The formation energy and minimum optical phonon frequency in this table come from PBE calculations in GPAW and cover 10 crystals of space group P4/mmm. The mean atomic mass needs no calculation and follows directly from each formula.

```
crystal    mean atomic mass (u)  formation energy (eV/atom)  min. optical phonon at Γ (cm⁻¹)
PtW                       189.5                      -0.159                            105.0
CuGePF                     46.5                      -0.545                           -195.4
Hf2NiRu                   129.2                      -0.569                             84.0
TaAlGe2O6                  44.9                      -1.929                           -250.2
Al2CoRh                    54.0                      -0.808                            165.7
AgAu                      152.4                      -0.066                             91.3
VMoC2                      42.7                      -0.185                            188.3
CaCdO2                     46.1                      -1.668                           -248.6
RbPbIBr2                  115.9                      -1.253                            -36.2
Al5Co                      32.3                      -0.189                             72.1
```

- Where the minimum optical phonon frequency is higher, the formation energy is usually higher too.
- One exception is Al2CoRh: its minimum optical phonon frequency is higher than that of Al5Co (165.7 cm⁻¹ against 72.1 cm⁻¹), yet its formation energy is lower (-0.808 eV/atom against -0.189 eV/atom).
- I also found VMoC2 and AgAu going against it. With 188.3 cm⁻¹ against 91.3 cm⁻¹, VMoC2 has a higher minimum optical phonon frequency than AgAu, while its formation energy of -0.185 eV/atom is lower than that of AgAu, which is -0.066 eV/atom.
- The highest minimum optical phonon frequency in the table belongs to VMoC2 (188.3 cm⁻¹), the lowest to TaAlGe2O6 (-250.2 cm⁻¹).

If you see a negative frequency in this table, read it as imaginary. It tells us that the structure is not stable in the form I computed.